Using Quantum ESPRESSO 7.5, I obtained the band gap and volume per atom of 12 crystals that contain calcium at the PBEsol level. These calculated values are listed in the table. The mean atomic mass follows from the formula and does not depend on the calculations.

| crystal | structure | band gap (eV) | volume per atom (Å³) | mean atomic mass (u) |
|---|---|---|---|---|
| CaTiAl2O6 | R32 | 2.3 | 9.6 | 23.8 |
| SrCaTi2O6 | I4mm | 2.0 | 11.7 | 31.9 |
| Ca2ZrTiO6 | Pmm2 | 2.8 | 13.1 | 31.5 |
| Ca4ZnCdN4 | Cmmm | 0.3 | 16.2 | 39.4 |
| CaPd2P2 | Fmmm | 0.0 | 16.3 | 63.0 |
| CaHfAu10 | P6/mmm | 0.0 | 19.5 | 182.4 |
| CaMgS2 | Imma | 2.3 | 19.9 | 32.1 |
| SrCaW2Se6 | P4/mmm | 0.0 | 24.1 | 96.9 |
| Ca2As | I4/mmm | 0.0 | 26.3 | 51.7 |
| CaHgSb | P-62m | 0.0 | 27.0 | 120.8 |
| Ca2Bi | I4/mmm | 0.0 | 32.1 | 96.4 |
| CaLiBr3 | cubic perovskite | 3.0 | 34.4 | 57.3 |

The volume per atom ranges from 9.6 Å³ for CaTiAl2O6 to 34.4 Å³ for CaLiBr3. On the whole, the volume per atom rises with the mean atomic mass: where the mean atomic mass is higher, the volume per atom is mostly larger too. This does not hold for CaHfAu10 and CaLiBr3. Although CaHfAu10 has the higher mean atomic mass (182.4 u against 57.3 u), its volume per atom (19.5 Å³) is smaller than that of CaLiBr3 (34.4 Å³). The 3 crystals that contain oxygen have a mean volume per atom of 11.5 Å³, compared with 24.0 Å³ for the remaining ones.